**Data set of lattice parameter c, Fermi velocity and density for crystals of the NiAs type**

This data set lists the lattice parameter c, Fermi velocity and density of 10 crystals of the NiAs type, all calculated with HSE06 in the unnamed code.

```
crystal   c (Å)  mean Fermi velocity (×10⁵ m/s)  density (g/cm³)
CoS      5.2819                             5.1             6.18
PtPb     5.5118                            11.2            15.17
RhSn     5.7493                             9.4             9.78
PdGe     5.7630                            10.0             8.89
VS       6.0436                             4.5             5.35
NbS      6.5961                             6.7             6.80
TiSn     6.6444                             4.2             6.29
TaS      6.6754                             7.6            11.71
NbSe     6.9616                             5.9             8.21
NbTe     7.3731                             5.5             8.70
```

Of all crystals in the table, PtPb has the highest density (15.17 g/cm³) and VS the lowest (5.35 g/cm³). There is a tendency, with some exceptions, for the density to be higher in crystals where the Fermi velocity is higher.

PdGe and TaS go against this tendency. The Fermi velocity of PdGe (10.0 ×10⁵ m/s) is higher than that of TaS (7.6 ×10⁵ m/s), yet its density (8.89 g/cm³) is lower than the density of TaS (11.71 g/cm³). Consider NbS 6.80 g/cm³, NbSe 8.21 g/cm³, NbTe 8.70 g/cm³. Here a single element moves down its group, and the density goes up with every step.